Crystals of space group P4mm that contain tellurium: mean nearest-neighbour distance and density

The mean nearest-neighbour distance and density given here for 12 crystals of space group P4mm that contain tellurium are calculated values, obtained with PBE in GPAW 26.7.0. Unlike the other columns, the mean atomic mass is derived directly from the formula rather than calculated.

<table>
<tr><th>crystal</th><th>mean atomic mass (u)</th><th>mean nearest-neighbour distance (Å)</th><th>density (g/cm³)</th></tr>
<tr><td>Li2Be2TeC</td><td>29</td><td>2.14</td><td>3.596</td></tr>
<tr><td>MoTeO6</td><td>40</td><td>1.86</td><td>4.779</td></tr>
<tr><td>BaSrCuTeO2</td><td>75</td><td>2.50</td><td>5.795</td></tr>
<tr><td>Na2Ag2TeSe</td><td>78</td><td>2.93</td><td>5.340</td></tr>
<tr><td>Zn4CdTe4Se</td><td>96</td><td>2.81</td><td>5.107</td></tr>
<tr><td>Zn4SnTe4Se</td><td>97</td><td>2.82</td><td>5.638</td></tr>
<tr><td>GeSnTeSe</td><td>99</td><td>2.80</td><td>5.777</td></tr>
<tr><td>Ba2Sr2TeSe3</td><td>102</td><td>3.22</td><td>4.674</td></tr>
<tr><td>Zn4PtTe4Se</td><td>105</td><td>2.69</td><td>7.164</td></tr>
<tr><td>Na2Au2TeSe</td><td>108</td><td>2.95</td><td>7.420</td></tr>
<tr><td>ZrPbTe3</td><td>136</td><td>2.86</td><td>5.802</td></tr>
<tr><td>LaCeTa2Te2</td><td>149</td><td>3.03</td><td>8.401</td></tr>
</table>

With 8.401 g/cm³, the density of LaCeTa2Te2 is the highest in the table. That of Li2Be2TeC, 3.596 g/cm³, is the lowest. Crystals with a higher density tend to have a higher mean atomic mass as well.

The tendency is not followed by BaSrCuTeO2 and Ba2Sr2TeSe3. Although the density of BaSrCuTeO2 is higher (5.795 g/cm³ against 4.674 g/cm³), its mean atomic mass is lower than that of Ba2Sr2TeSe3 (75 u against 102 u). Ba2Sr2TeSe3 has the heavier atoms, yet it is less dense than BaSrCuTeO2. The reason is the volume per atom, which is 36.16 Å³ for Ba2Sr2TeSe3 and 21.40 Å³ for BaSrCuTeO2. The ability to make all of these crystals is not demonstrated by such calculations, and some of them are known only on paper.